**Longitudinal speed of sound, transverse speed of sound and bulk modulus of crystals of space group Cm**

The following table gives calculated values of longitudinal speed of sound, transverse speed of sound and bulk modulus for 7 crystals of space group Cm. All calculations used MACE-MPA-0 and were run in MACE.

```json
[
  {"crystal": "CoNi2PdSi8", "longitudinal speed of sound (km/s)": 6.490, "transverse speed of sound (km/s)": 2.80, "bulk modulus (GPa)": 159.0},
  {"crystal": "YScAsTe", "longitudinal speed of sound (km/s)": 4.707, "transverse speed of sound (km/s)": 2.75, "bulk modulus (GPa)": 67.3},
  {"crystal": "MgZnAl3InO8", "longitudinal speed of sound (km/s)": 7.638, "transverse speed of sound (km/s)": 3.92, "bulk modulus (GPa)": 172.5},
  {"crystal": "AlIn3O6", "longitudinal speed of sound (km/s)": 5.390, "transverse speed of sound (km/s)": 2.77, "bulk modulus (GPa)": 109.7},
  {"crystal": "Ga2Ni3Sn2", "longitudinal speed of sound (km/s)": 4.280, "transverse speed of sound (km/s)": 2.19, "bulk modulus (GPa)": 94.9},
  {"crystal": "Na2Mg2SbP", "longitudinal speed of sound (km/s)": 4.285, "transverse speed of sound (km/s)": 2.28, "bulk modulus (GPa)": 26.8},
  {"crystal": "Al2GaAs3", "longitudinal speed of sound (km/s)": 5.497, "transverse speed of sound (km/s)": 2.90, "bulk modulus (GPa)": 78.0}
]
```

Crystals with a higher bulk modulus tend to have a higher longitudinal speed of sound as well. An exception: Ga2Ni3Sn2 has a higher bulk modulus than YScAsTe (94.9 GPa and 67.3 GPa), but the longitudinal speed of sound of Ga2Ni3Sn2, 4.280 km/s, is lower than that of YScAsTe, 4.707 km/s. Of all entries, MgZnAl3InO8 has the highest bulk modulus (172.5 GPa) and Na2Mg2SbP the lowest (26.8 GPa).

Whether every crystal in the list can be made is not decided by such calculations. Some of them are purely hypothetical.